**Crystals that contain aluminium: band gaps**

We calculate the band gaps of 9 crystals that contain aluminium with HSE03, using VASP 6.6.1, and collect the results below. A prior PBEsol relaxation fixes the structures used here. The calculations do not produce the mean atomic mass. The formula determines it.

| crystal | structure | band gap (eV) | mean atomic mass (u) |
|---|---|---|---|
| LuAl3O6 | R3 | 6.631 | 35.19 |
| ScAlGa2O6 | R-3 | 5.285 | 30.74 |
| LaAlO3 | P3m1 | 3.608 | 42.78 |
| Al2InN3 | Immm | 3.552 | 35.13 |
| MgAl2C2 | P-3m1 | 2.321 | 20.46 |
| AlIn2N3 | P-3m1 | 2.054 | 49.77 |
| GaAl3As4 | Amm2 | 1.766 | 56.29 |
| ScAlN2 | C2/m | 1.678 | 24.99 |
| Y2AlN3 | P-3m1 | 1.243 | 41.14 |

We see no clear trend linking the mean atomic mass to the band gap in these data. LuAl3O6 has the largest band gap in the table, at 6.631 eV, and Y2AlN3 the smallest, at 1.243 eV.

The mean band gap is 5.175 eV over the 3 crystals that contain oxygen and 2.102 eV over the others. The mean atomic mass hardly separates LuAl3O6 (35.19 u) from Al2InN3 (35.13 u), while the band gap does: 6.631 eV against 3.552 eV.